Band gap, effective hole mass and effective electron mass for crystals of space group I-4

I ran HSE06 calculations in VASP 6.6.1 for 7 crystals of space group I-4, and the table gives the resulting band gap, effective hole mass and effective electron mass. These values refer to structures relaxed beforehand with r2SCAN.

```json
[
  {"crystal": "MgAg2SnSe4", "band gap (eV)": 1.33, "hole mass (mₑ)": 0.368, "electron mass (mₑ)": 0.14},
  {"crystal": "MgAg2GeSe4", "band gap (eV)": 1.58, "hole mass (mₑ)": 0.424, "electron mass (mₑ)": 0.15},
  {"crystal": "ZnCuAgGeS4", "band gap (eV)": 1.58, "hole mass (mₑ)": 0.433, "electron mass (mₑ)": 0.20},
  {"crystal": "MgCu2GeTe4", "band gap (eV)": 0.67, "hole mass (mₑ)": 0.207, "electron mass (mₑ)": 0.23},
  {"crystal": "CdCu2GeTe4", "band gap (eV)": 0.47, "hole mass (mₑ)": 0.151, "electron mass (mₑ)": 0.23},
  {"crystal": "CuAg2PS4", "band gap (eV)": 2.38, "hole mass (mₑ)": 0.837, "electron mass (mₑ)": 0.24},
  {"crystal": "TiZnCuAgS4", "band gap (eV)": 1.68, "hole mass (mₑ)": 1.447, "electron mass (mₑ)": 1.40}
]
```

CdCu2GeTe4 shows the smallest band gap (0.47 eV), and CuAg2PS4 the largest (2.38 eV). The band gap and the effective hole mass broadly rise together. Crystals with a larger band gap mostly also have a larger effective hole mass. One departure from the trend: CuAg2PS4 has a larger band gap than TiZnCuAgS4 (2.38 eV versus 1.68 eV), while its effective hole mass is smaller (0.837 mₑ versus 1.447 mₑ). The 3 crystals that contain sulfur have a mean band gap of 1.88 eV, against 1.01 eV for the others.